**Band gap and electron affinity for a set of films with (100) faces that contain tin**

Here you find 15 films with (100) faces that contain tin with their band gap and electron affinity, all calculated with r2SCAN using the unnamed code.

\begin{tabular}{lrrrr}
\hline
crystal & crystal structure & film & band gap (eV) & electron affinity (eV) \\
\hline
Si3SnH(100) & – & 13 Å, H-capped, H at the surface & 1.080 & 3.681 \\
Si3Sn(100) & C2/m & 13.2 Å, H-capped & 1.086 & 3.698 \\
SnO2(100) & rutile & 12.1 Å & 2.129 & 6.283 \\
Zn2GeSnAs4(100) & I-4 & 8.6 Å & 0.313 & 4.787 \\
Ca2SnO4(100) & Pbam & 14.3 Å & 2.221 & 3.569 \\
Cd2SiSnP4(100) & I-4 & 8.6 Å & 1.077 & 4.105 \\
Si3SnCl(100) & – & 13 Å, H-capped, Cl at the surface & 0.986 & 5.032 \\
Sr2HfSnO6(100) & I4/m & 11.5 Å & 3.314 & 2.989 \\
Si2Sn(100) & Imma & 6.1 Å, H-capped & 1.137 & 3.605 \\
SnSiO4(100) & I-4 & 7.9 Å & 3.803 & 4.961 \\
GeSn4Te5(100) & I4 & 9.8 Å & 0.948 & 3.631 \\
Sr2TiSnO6(100) & I4/m & 8.5 Å & 2.994 & 3.461 \\
BeCdSn2P4(100) & I-4 & 11.3 Å & 1.108 & 3.959 \\
Ag2SnSeS2(100) & Cmc2\_1 & 12.2 Å & 1.204 & 4.384 \\
Mg2SnO4(100) & Pbam & 7.8 Å & 2.307 & 4.510 \\
\hline
\end{tabular}

In this table, electron affinity and band gap are not related in any clear way. With electron affinity values of 5.032 eV and 4.961 eV, Si3SnCl(100) and SnSiO4(100) are hard to tell apart by electron affinity. Their band gap separates them clearly, 0.986 eV against 3.803 eV.